### Computed band gap and mean nearest-neighbour distance for crystals of space group C2/m

Using the unnamed code with r2SCAN, the band gap and mean nearest-neighbour distance were computed for 18 crystals of space group C2/m. The table below summarises the results. Not all of these crystals were necessarily accessible in practice. The calculations did not address this, and some structures were purely hypothetical.

```json
[
  {"crystal": "In2NiCu", "band gap (eV)": 0.0, "mean nearest-neighbour distance (Å)": 2.605},
  {"crystal": "NbW2Mo3", "band gap (eV)": 0.0, "mean nearest-neighbour distance (Å)": 2.734},
  {"crystal": "NbV3Se8", "band gap (eV)": 0.0, "mean nearest-neighbour distance (Å)": 2.511},
  {"crystal": "VW2Si6", "band gap (eV)": 0.0, "mean nearest-neighbour distance (Å)": 2.544},
  {"crystal": "HfCoNiSi2", "band gap (eV)": 0.0, "mean nearest-neighbour distance (Å)": 2.350},
  {"crystal": "Al5Cu3Ru2", "band gap (eV)": 0.0, "mean nearest-neighbour distance (Å)": 2.506},
  {"crystal": "YScGa6N8", "band gap (eV)": 0.2, "mean nearest-neighbour distance (Å)": 2.050},
  {"crystal": "LuYSc8Ga2N12", "band gap (eV)": 0.5, "mean nearest-neighbour distance (Å)": 2.222},
  {"crystal": "GaIn2Cu3O6", "band gap (eV)": 0.8, "mean nearest-neighbour distance (Å)": 1.906},
  {"crystal": "ScCN", "band gap (eV)": 1.0, "mean nearest-neighbour distance (Å)": 1.629},
  {"crystal": "Y3Sc2InN6", "band gap (eV)": 1.1, "mean nearest-neighbour distance (Å)": 2.296},
  {"crystal": "AlIn2N3", "band gap (eV)": 1.2, "mean nearest-neighbour distance (Å)": 2.140},
  {"crystal": "Al2InCu3O6", "band gap (eV)": 1.7, "mean nearest-neighbour distance (Å)": 1.888},
  {"crystal": "AgNbO3", "band gap (eV)": 1.8, "mean nearest-neighbour distance (Å)": 1.990},
  {"crystal": "Cd2As2O7", "band gap (eV)": 2.5, "mean nearest-neighbour distance (Å)": 1.781},
  {"crystal": "Hf3GeO8", "band gap (eV)": 3.0, "mean nearest-neighbour distance (Å)": 1.975},
  {"crystal": "KZr2BiO6", "band gap (eV)": 3.3, "mean nearest-neighbour distance (Å)": 2.098},
  {"crystal": "MgSiO3", "band gap (eV)": 5.5, "mean nearest-neighbour distance (Å)": 1.695}
]
```

Averaged over the 7 crystals that contain oxygen, the band gap was 2.7 eV, and over the remaining ones 0.4 eV. On the whole, where the band gap was larger, the mean nearest-neighbour distance was smaller. Compared with ScCN, KZr2BiO6 had a larger band gap, 3.3 eV against 1.0 eV, and yet a larger mean nearest-neighbour distance, 2.098 Å against 1.629 Å, contrary to the tendency. A further exception was Y3Sc2InN6: its band gap of 1.1 eV was larger than that of YScGa6N8 (0.2 eV), yet its mean nearest-neighbour distance (2.296 Å) was larger than the 2.050 Å found for YScGa6N8.